# Crystals that contain cobalt compared by Fermi velocity and degree of spin polarisation near the Fermi level

We calculated the Fermi velocity and degree of spin polarisation near the Fermi level of 15 crystals that contain cobalt with WC, running the calculations in Quantum ESPRESSO. The table gathers the results. The geometry of each crystal comes from an earlier relaxation with PBE, a separate method. One column needs no calculation at all: the mean atomic mass comes straight from the formula.

| crystal | structure | mean atomic mass (u) | mean Fermi velocity (×10⁵ m/s) | degree of spin polarisation (%) |
|---|---|---|---|---|
| Al2CoNi | P4/mmm | 42.90 | 4.4 | 17 |
| CoCuAg2 | P-6m2 | 84.55 | 4.2 | 60 |
| Fe2CoPd | P4/mmm | 69.26 | 3.4 | 55 |
| CoPd | WC type | 82.68 | 3.3 | 74 |
| CoCu | WC type | 61.24 | 3.2 | 68 |
| CoRh | CsCl type | 80.92 | 3.0 | 81 |
| AlCo3 | P-6m2 | 50.95 | 3.0 | 37 |
| Co3Pd | P-6m2 | 70.80 | 2.9 | 70 |
| Co3Pd | R-3m | 70.80 | 2.9 | 71 |
| Co3Ru | P-6m2 | 69.47 | 2.8 | 34 |
| CoNi2Pt | P4mm | 92.85 | 2.8 | 71 |
| FeCo3 | P-6m2 | 58.16 | 2.7 | 66 |
| MnCo3 | P-6m2 | 57.93 | 2.7 | 20 |
| MnFe2Co | P3m1 | 56.39 | 2.7 | 5 |
| CoNiSi | half-Heusler | 48.57 | 1.9 | 68 |

Start by finding the ends of the range. CoRh has the highest degree of spin polarisation near the Fermi level in the table, 81 %, and MnFe2Co has the lowest degree of spin polarisation near the Fermi level, 5 %. As a rough rule, crystals with a higher mean atomic mass also tend to have a higher degree of spin polarisation near the Fermi level. Not every pair follows this rule. Co3Ru has a higher mean atomic mass than CoNiSi (69.47 u against 48.57 u), yet its degree of spin polarisation near the Fermi level is lower: 34 % against 68 %. Judging by mean atomic mass alone, you might expect the trend to hold for CoCuAg2 and Co3Pd (P-6m2), since CoCuAg2 has the higher mean atomic mass (84.55 u against 70.80 u). It does not hold here either: the degree of spin polarisation near the Fermi level of CoCuAg2, 60 %, is lower than the 70 % found for Co3Pd (P-6m2). Even with nearly equal mean atomic mass, at 58.16 u for FeCo3 and 57.93 u for MnCo3, the two crystals differ clearly in degree of spin polarisation near the Fermi level, which is 66 % and 20 %.